### Films with (11-20) faces that contain silicon compared by work function and density of states near the Fermi level

Values of work function and density of states near the Fermi level were computed with r2SCAN in the unnamed plane-wave code for 9 films with (11-20) faces that contain silicon. They are listed below. The geometries were taken from earlier relaxations with PBEsol.

\begin{tabular}{lrrrr}
\hline
crystal & crystal structure & film & work function (eV) & DOS within 0.2 eV of the Fermi level (states/eV per atom) \\
\hline
Y2Sc2Si3(11-20) & P-6m2 & 7.1 Å & 3.83 & 0.724 \\
TaSiC2(11-20) & R3m & 8.0 Å & 4.15 & 0.208 \\
NiPdSi4(11-20) & R-3m & 3.9 Å & 4.42 & 0.321 \\
Si3GeSn2C4(11-20) & R3m & 6.8 Å & 4.54 & 0.152 \\
TaSi3Ge2C2(11-20) & P3m1 & 6.7 Å & 4.81 & 0.288 \\
Si4GeC(11-20) & P3m1 & 7.2 Å & 4.88 & 0.203 \\
CoNiSi4(11-20) & R-3m & 7.5 Å & 5.07 & 0.352 \\
Si2As3P5(11-20) & – & 9 Å, Si at the surface & 5.08 & 0.495 \\
Si9C(11-20) & R3m & 5.5 Å & 5.13 & 0.296 \\
\hline
\end{tabular}

Y2Sc2Si3(11-20) has the highest density of states near the Fermi level (0.724 states/eV per atom) and Si3GeSn2C4(11-20) the lowest (0.152 states/eV per atom). The values show no clear connection between density of states near the Fermi level and work function. Separating the 5 crystals that contain carbon from the others gives mean densities of states near the Fermi level of 0.229 states/eV per atom and 0.473 states/eV per atom, respectively.